This table gives the mean nearest-neighbour distance and density of 13 crystals that contain silicon. The values are results of calculations with LDA in SIESTA 5.4.2. Unlike the other columns, the mean atomic mass requires no calculation. The formula determines it.

| crystal | mean atomic mass (u) | mean nearest-neighbour distance (Å) | density (g/cm³) |
|---|---|---|---|
| Li3Os4Si3 (C2/m) | 86.60 | 2.39 | 12.13 |
| YRu3Si2 (P6/mmm) | 74.71 | 2.52 | 7.99 |
| NiPdSi2 (P2_1/m) | 55.32 | 2.31 | 7.08 |
| CoNiIrSi6 (Imm2) | 53.15 | 2.31 | 6.62 |
| CoSi (Pnma) | 43.51 | 2.24 | 6.53 |
| GeSiC2 (P3m1) | 31.18 | 1.91 | 4.70 |
| Si4Ge3Sn2C (Cm) | 57.97 | 2.27 | 4.63 |
| BaSi2 (P4_332) | 64.50 | 2.72 | 4.40 |
| SiC (rock salt) | 20.05 | 2.01 | 4.11 |
| Si10GeSn5 (P2) | 59.19 | 2.45 | 4.09 |
| Si9SnC2 (Cm) | 32.96 | 2.08 | 3.22 |
| Ca4SiI2Br2 (P-42m) | 66.89 | 2.93 | 3.08 |
| Si2C (I4_1/amd) | 22.73 | 1.91 | 2.95 |

On the whole, the mean atomic mass is higher where the mean nearest-neighbour distance is larger. This is a tendency, not a law. Compare BaSi2 and Li3Os4Si3. The mean nearest-neighbour distance of BaSi2 is larger, at 2.72 Å against 2.39 Å. Yet its mean atomic mass is lower: 64.50 u against 86.60 u. It is usual for LDA to give slightly smaller volumes than measured, and thus slightly higher densities.